### Densities of states near the Fermi level of crystals that contain molybdenum

The table holds 9 crystals that contain molybdenum. It lists their densities of states near the Fermi level. Quantum ESPRESSO 7.5 was used to compute these with PBE. The column for mean atomic mass needs no calculation. It follows directly from the formula.

<table>
<tr><th>crystal</th><th>structure</th><th>DOS within 0.2 eV of the Fermi level (states/eV per atom)</th><th>mean atomic mass (u)</th></tr>
<tr><td>W2MoSi6</td><td>Fmmm</td><td>0.083</td><td>70.24</td></tr>
<tr><td>TaW2Mo2</td><td>I4/mmm</td><td>0.375</td><td>148.11</td></tr>
<tr><td>W3MoN4</td><td>Pmm2</td><td>0.517</td><td>87.94</td></tr>
<tr><td>TaMo2</td><td>CdI2 type</td><td>0.526</td><td>124.28</td></tr>
<tr><td>VMoAs2</td><td>P3m1</td><td>0.662</td><td>74.18</td></tr>
<tr><td>AgMo</td><td>Cmmm</td><td>0.724</td><td>101.91</td></tr>
<tr><td>Ta2Mo</td><td>Fmmm</td><td>0.916</td><td>152.62</td></tr>
<tr><td>Co3Mo</td><td>P-6m2</td><td>1.050</td><td>68.19</td></tr>
<tr><td>TiMo</td><td>P4/mmm</td><td>1.305</td><td>71.91</td></tr>
</table>

The mean atomic mass and the density of states near the Fermi level seem unrelated in this set. TiMo has the highest density of states near the Fermi level in the table, at 1.305 states/eV per atom. W2MoSi6 has the lowest, at 0.083 states/eV per atom.